The 7 point defects in crystals that contain oxygen in the table come with their gap between filled and empty levels and maximum atomic spin moment. These are N12 results from VASP 6.6.1. Structure relaxation was done separately, with HSE06.

\begin{tabular}{lrrrr}
\hline
crystal & crystal structure & defect & gap between filled and empty levels (eV) & max. spin moment of an atom (μB) \\
\hline
SrTiO3 & I4/mcm & Ir-doped, cell of 40 atoms & 0.395 & 2.180 \\
SrRuTeO6 & P312 & F-doped, cell of 27 atoms & 0.032 & 1.233 \\
Ga4GeO8 & C2/m & P-doped, cell of 39 atoms & 0.718 & 0.368 \\
ZrSiO4 & I4\_1/a & As-doped, cell of 24 atoms & 0.360 & 0.298 \\
BaO & NiAs type & P-doped, cell of 48 atoms & 0.321 & 0.286 \\
HfNb3O6 & R-3 & Br-doped, cell of 40 atoms & 0.000 & 0.257 \\
Al4CO4 & Cmc2\_1 & 3.12\% Pb & 0.531 & 0.244 \\
\hline
\end{tabular}

The maximum atomic spin moment ranges from 0.244 μB for Al4CO4 with 3.12% Pb to 2.180 μB for Ir-doped SrTiO3. The maximum atomic spin moment does not follow the gap between filled and empty levels in any obvious way.